Computed lattice parameter a, band gap and density for crystals of space group Pa-3 that contain oxygen

Below are 10 crystals of space group Pa-3 that contain oxygen. Their lattice parameter a, band gap and density were calculated with LAK. The program was VASP. The column with the mean atomic mass needs no calculation. The formula determines it.

| crystal | a (Å) | mean atomic mass (u) | band gap (eV) | density (g/cm³) |
|---|---|---|---|---|
| MgO2 | 4.84 | 18.8 | 4.75 | 3.3 |
| ScHO2 | 5.24 | 19.5 | 4.67 | 3.6 |
| AlHO2 | 4.77 | 15.0 | 6.66 | 3.7 |
| SiO2 | 4.46 | 20.0 | 5.48 | 4.5 |
| InHO2 | 5.37 | 37.0 | 2.46 | 6.3 |
| GeO2 | 4.72 | 34.9 | 2.04 | 6.6 |
| SnO2 | 5.14 | 50.2 | 1.74 | 7.4 |
| LuHO2 | 5.49 | 52.0 | 5.35 | 8.3 |
| TlHO2 | 5.59 | 59.3 | 0.00 | 9.0 |
| PbO2 | 5.44 | 79.7 | 0.00 | 9.9 |

- No crystal in the table has a lattice parameter a above that of TlHO2, which is 5.59 Å. No crystal has one below that of SiO2, which is 4.46 Å.
- The lattice parameter a and the mean atomic mass tend to rise together. There may be exceptions.
- Not every pair follows the trend. For MgO2, the lattice parameter a is 4.84 Å and the mean atomic mass is 18.8 u. For SiO2, they are 4.46 Å and 20.0 u. So MgO2 has the larger lattice parameter a but the lower mean atomic mass.
- 5 crystals in the table contain hydrogen. Their mean lattice parameter a is 5.29 Å. The mean for the others is 4.92 Å.
- The series SiO2 4.46 Å, GeO2 4.72 Å, SnO2 5.14 Å, PbO2 5.44 Å replaces one element by the next one down the group. Each step raises the lattice parameter a.